Unnamed-code calculations with RPBE gave the density of states near the Fermi level and maximum atomic spin moment of the 7 crystals of three elements set out in the table. The geometries used here come from an earlier relaxation with PBEsol.

\begin{tabular}{lrr}
\hline
crystal & DOS within 0.2 eV of the Fermi level (states/eV per atom) & max. spin moment of an atom (μB) \\
\hline
MnCrF4 (Cmmm) & 0.3 & 4.1 \\
MnCuF4 (Cmmm) & 0.4 & 3.7 \\
LaMnZn2 (P4/mmm) & 0.8 & 3.4 \\
MnNi2Pt (Cmmm) & 0.8 & 3.5 \\
FeNi2Pt (Cmmm) & 1.0 & 3.0 \\
Fe2NiRu (P4/mmm) & 1.2 & 2.3 \\
CoNi2Pt (Cmmm) & 1.3 & 1.9 \\
\hline
\end{tabular}

Taken across the table, the crystals with the higher density of states near the Fermi level mostly show the smaller maximum atomic spin moment. Mean maximum atomic spin moment: 3.7 μB for the 4 crystals that contain manganese, 2.4 μB for all the others. The maximum atomic spin moment is largest for MnCrF4 (4.1 μB) and smallest for CoNi2Pt (1.9 μB).